**Calculated maximum atomic spin moment and outward shift of the neighbours of point defects in crystals that contain sulfur**

The following table holds the maximum atomic spin moment and outward shift of the neighbours of 7 point defects in crystals that contain sulfur. All values come from calculations with r2SCAN in VASP 6.6.1.

\begin{tabular}{lrrrr}
\hline
crystal & crystal structure & defect & max. spin moment of an atom (μB) & mean outward shift of neighbours (Å) \\
\hline
KNiPS4 & P4\_2/mnm & P vacancy, cell of 27 atoms & 0.438 & -0.32 \\
Mg3ZnS3O & Amm2 & Zn vacancy, cell of 31 atoms & 0.361 & -0.13 \\
Co3Sn2S2 & R-3m & S vacancy, cell of 27 atoms & 1.601 & -0.10 \\
MgS & wurtzite & Mg vacancy, cell of 35 atoms & 0.296 & 0.06 \\
Sr2SnS4 & Ama2 & Sr vacancy (8-fold site), cell of 27 atoms & 0.169 & 0.10 \\
Pb5Se2S3 & R-3m & Pb vacancy (site 2 of 3), cell of 29 atoms & 0.000 & 0.11 \\
Na3AgS2 & Ibam & S-on-Ag antisite, cell of 24 atoms & 0.284 & 0.21 \\
\hline
\end{tabular}

The table shows a tendency for the maximum atomic spin moment to decrease as the outward shift of the neighbours increases. A case that does not fit is the comparison of the S vacancy in Co3Sn2S2 (outward shift of the neighbours −0.10 Å, maximum atomic spin moment 1.601 μB) with the P vacancy in KNiPS4 (outward shift of the neighbours −0.32 Å, maximum atomic spin moment 0.438 μB), where the larger outward shift of the neighbours is accompanied by a larger maximum atomic spin moment. The largest value of the outward shift of the neighbours belongs to the S-on-Ag antisite in Na3AgS2 (0.21 Å) and the smallest to the P vacancy in KNiPS4 (−0.32 Å).